This table contains 14 crystals of space group P-3m1. Their mean nearest-neighbour distance and density were not taken from experiment but calculated with LDA in VASP.

\begin{tabular}{lrr}
\hline
crystal & mean nearest-neighbour distance (Å) & density (g/cm³) \\
\hline
GeBi4Te7 & 3.04 & 7.91 \\
BiSe & 2.91 & 8.48 \\
Sr2TiNbSe6 & 2.72 & 5.61 \\
In2TeSe & 2.71 & 5.86 \\
SrMg2P2 & 2.67 & 2.97 \\
LiGaSe2 & 2.61 & 5.33 \\
Ti3TaSe8 & 2.53 & 6.62 \\
CoNi3Cu2Sn6 & 2.52 & 8.89 \\
Al2PdSi2 & 2.45 & 4.33 \\
Be2CuAs2 & 2.27 & 5.59 \\
Zr2MoN3 & 2.21 & 8.11 \\
Cs2TiF6 & 2.12 & 4.76 \\
Al2InN3 & 2.10 & 6.14 \\
Ru3WN4 & 2.08 & 11.73 \\
\hline
\end{tabular}

Within this set of crystals, the mean nearest-neighbour distance cannot be inferred from the density, since no clear connection between the two is present. The density ranges from 2.97 g/cm³ for SrMg2P2 to 11.73 g/cm³ for Ru3WN4. Of the crystals listed, 3 contain nitrogen. Their mean density is 8.66 g/cm³, against 6.03 g/cm³ for the remaining entries.